For 17 aluminium interstitials, I computed the maximum shift of a host atom and defect formation energy with SevenNet 0.13.0 at the SevenNet-0 level, and the results are collected in the following table.

| crystal | crystal structure | defect | max. shift of a host atom (Å) | defect formation energy (eV) |
|---|---|---|---|---|
| GaAl3N4 | P3m1 | Al interstitial, cell of 33 atoms | 1.143 | 5.516 |
| ScAl2InO6 | P-3m1 | Al interstitial, cell of 31 atoms | 0.351 | 4.606 |
| AlGaIn2N4 | P2_1 | Al interstitial, cell of 33 atoms | 1.291 | 3.116 |
| Sc2AlGaO6 | R3 | Al interstitial, cell of 41 atoms | 0.698 | 2.893 |
| AlIn5N6 | P3m1 | Al interstitial, cell of 37 atoms | 1.945 | 2.183 |
| Ti2AlN | P6_3/mmc | Al interstitial, cell of 33 atoms | 0.861 | 2.148 |
| Al3As2P | I-4m2 | Al interstitial, cell of 31 atoms | 0.085 | 1.810 |
| Al2GaInO6 | R3 | Al interstitial, cell of 41 atoms | 0.862 | 1.778 |
| AlSb | zinc blende | Al interstitial, cell of 55 atoms | 0.070 | 1.710 |
| Ti4AlInN2 | P-6m2 | Al interstitial, cell of 33 atoms | 1.687 | 1.673 |
| Al10Sb5As4P | P1 | Al interstitial, cell of 41 atoms | 0.140 | 1.471 |
| Al4Ni | R-3m | Al interstitial, cell of 36 atoms | 2.676 | 1.424 |
| AlGaInSb3 | Imm2 | Al interstitial, +2% biaxial strain in the (100) plane, cell of 31 atoms | 2.577 | 1.358 |
| TaNbAl2Pb4O12 | I4/mmm | Al interstitial, cell of 41 atoms | 0.564 | 1.292 |
| AlIn2Sb3 | P3m1 | Al interstitial, cell of 37 atoms | 2.694 | 1.133 |
| Al7GaAs8 | C2/m | Al interstitial, cell of 33 atoms | 0.604 | 1.107 |
| SrAlGa | P-6m2 | Al interstitial, cell of 25 atoms | 0.909 | 0.464 |

Sorting the crystals by maximum shift of a host atom does not bring their defect formation energies into any recognizable pattern. Averaged over the 3 crystals that contain arsenic, the maximum shift of a host atom is 0.276 Å. For the rest of the table, the mean is 1.309 Å. The maximum shift of a host atom ranges from 0.070 Å for the Al interstitial in AlSb to 2.694 Å for the Al interstitial in AlIn2Sb3.